### Calculated mean nearest-neighbour distance, ionisation energy, electron affinity and band gap of films that contain phosphorus

This table covers 12 films that contain phosphorus. For each one it gives the mean nearest-neighbour distance, ionisation energy, electron affinity and band gap. We calculated these with PBEsol, using Quantum ESPRESSO.

```
crystal           crystal structure                    film  mean nearest-neighbour distance (Å)  ionisation energy (eV)  electron affinity (eV)  band gap (eV)
Hg2P3Cl(001)                   C2/c                  11.2 Å                               2.3990                   5.155                    4.81          0.341
Ga3InP4(010)                     Cm                   5.9 Å                               2.3588                   5.345                    4.96          0.389
In2SbP(110)                       –  8 Å, Sb at the surface                               2.5702                   4.251                    3.80          0.455
NaLaCd4P4(100)                 P2/m                  21.0 Å                               2.6433                   4.321                    3.47          0.848
ZnIn4P4S(11-20)                 R3m                   8.2 Å                               2.4452                   5.289                    4.02          1.271
AlGaIn2P4(010)                   Cm                  10.0 Å                               2.3874                   5.388                    4.02          1.365
Al2Ga3P4N(11-20)                R3m                   7.5 Å                               2.1907                   5.621                    4.16          1.464
AlPS4(100)                      I-4                  11.1 Å                               2.0819                   6.455                    4.57          1.880
AlGaInP3(010)                    Cm                   3.9 Å                               2.3280                   5.671                    3.77          1.903
Al2AsP(11-20)                   R3m                   3.9 Å                               2.3276                   5.843                    3.82          2.018
LiMnPO4(100)                    I-4                   4.8 Å                               1.6630                   4.572                    2.35          2.224
Mg2P2O7(110)                   C2/m                  10.0 Å                               1.6256                   7.387                    2.42          4.969
```

The largest mean nearest-neighbour distance belongs to NaLaCd4P4(100), with 2.6433 Å. The smallest mean nearest-neighbour distance belongs to Mg2P2O7(110), with 1.6256 Å. Crystals with a larger band gap mostly have a smaller mean nearest-neighbour distance. This is a trend, not a strict rule. An exception is NaLaCd4P4(100). Its band gap is larger than that of Hg2P3Cl(001), at 0.848 eV against 0.341 eV. Its mean nearest-neighbour distance is larger, though, at 2.6433 Å against 2.3990 Å.